## Values of volume per atom and net spin moment per atom in crystals of space group I-43m

Calculated volume per atom and net spin moment per atom (method PBE+U, code VASP) are tabulated for 15 crystals of space group I-43m. These calculations do not show whether all of these crystals can be made. Some exist only on paper.

| crystal | volume per atom (Å³) | net moment per atom (μB) |
|---|---|---|
| Sc4Ni3O6F6 | 13.99 | 0.10 |
| Mn4Zn3O6F6 | 14.54 | 0.84 |
| Mn3P4O6F6 | 15.23 | 0.26 |
| Mn3Al4O6F6 | 15.64 | 0.79 |
| Eu6Co6P17 | 18.65 | 1.42 |
| Sr4TiCr6O16 | 18.91 | 0.59 |
| Eu3Al4Ni4 | 19.45 | 1.94 |
| Eu6Pd6P17 | 20.05 | 1.41 |
| Gd3Ir4As4 | 20.72 | 1.99 |
| Gd6Ir6As17 | 21.01 | 0.00 |
| VAg3O3 | 21.07 | 0.00 |
| Eu6Ag6As17 | 24.64 | 1.45 |
| Rb3GdO3 | 26.83 | 1.00 |
| Na10EuCd12 | 31.17 | 0.31 |
| K10EuSn12 | 39.33 | 0.30 |

A similar volume per atom does not imply a similar net spin moment per atom: Eu6Co6P17 has 18.65 Å³ and 1.42 μB, Sr4TiCr6O16 has 18.91 Å³ and 0.59 μB. Sorting by volume per atom leaves the net spin moment per atom without a recognizable pattern.